**Results for crystals of space group Pmm2: minimum direct gap and mean nearest-neighbour distance**

Here we summarize PBE calculations in VASP 6.6.1 of the minimum direct gap and mean nearest-neighbour distance for 9 crystals of space group Pmm2.

```
crystal      minimum direct gap (eV)  mean nearest-neighbour distance (Å)
YSc6InN8                       0.334                                 2.26
MgZn2HgSe4                     0.659                                 2.53
AuSn2SbO6                      0.966                                 2.11
MgZn2CdTe4                     1.094                                 2.73
CsScSO                         1.343                                 2.38
Sr2NbSbO6                      1.442                                 2.07
Ta3VO10                        1.573                                 1.89
TaAlPb2O6                      1.593                                 2.09
Na2Ag2BrCl3                    2.283                                 2.81
```

The minimum direct gap spans from 0.334 eV for YSc6InN8 to 2.283 eV for Na2Ag2BrCl3. Sorting the crystals by mean nearest-neighbour distance does not put them in any recognizable order of minimum direct gap.